The table collects calculated defect formation energy and maximum shift of a host atom for 8 point defects in crystals that contain cobalt. The method was SevenNet-l3i5, and the program SevenNet 0.13.0.

| crystal | crystal structure | defect | defect formation energy (eV) | max. shift of a host atom (Å) |
|---|---|---|---|---|
| Co2SiGe | P2_1 | Co-on-Si antisite (next to 7 Co, 5 Ge and 1 Si), cell of 32 atoms | 1.26 | 0.23 |
| TiNbCo4 | F-43m | Nb vacancy, cell of 23 atoms | 2.22 | 0.22 |
| CoS2 | Pa-3 | S vacancy, cell of 23 atoms | 0.40 | 0.18 |
| Co3NiSi3Ge | R3 | Ni vacancy, cell of 31 atoms | 0.92 | 0.16 |
| CoNi4Si10 | Immm | Ni vacancy (site 1 of 2), cell of 29 atoms | 1.41 | 0.14 |
| Co3W | Cu3Au type | B interstitial, cell of 33 atoms | 0.19 | 0.12 |
| Co2NiSi6 | P-3m1 | Co interstitial, cell of 37 atoms | 0.31 | 0.09 |
| CoNi3Si8 | Pmmm | Co-on-Ni antisite (site 2 of 2), cell of 24 atoms | -0.44 | 0.02 |

Looking down the column for maximum shift of a host atom, we find the largest value for the Co-on-Si antisite in Co2SiGe (0.23 Å) and the smallest for the Co-on-Ni antisite in CoNi3Si8 (0.02 Å). There is a tendency for maximum shift of a host atom and defect formation energy to go together: a larger maximum shift of a host atom generally comes with a higher defect formation energy. Compare the S vacancy in CoS2 with the Ni vacancy in CoNi4Si10. The maximum shift of a host atom of the S vacancy in CoS2 is 0.18 Å, that of the Ni vacancy in CoNi4Si10 0.14 Å, and yet the defect formation energy of the S vacancy in CoS2 (0.40 eV) is lower than that of the Ni vacancy in CoNi4Si10 (1.41 eV). Averaged over the 4 crystals that contain nickel, the maximum shift of a host atom is 0.10 Å. Over the remaining crystals it is 0.19 Å.

All defects considered here are neutral. Their energies are given for atoms exchanged with the pure elements.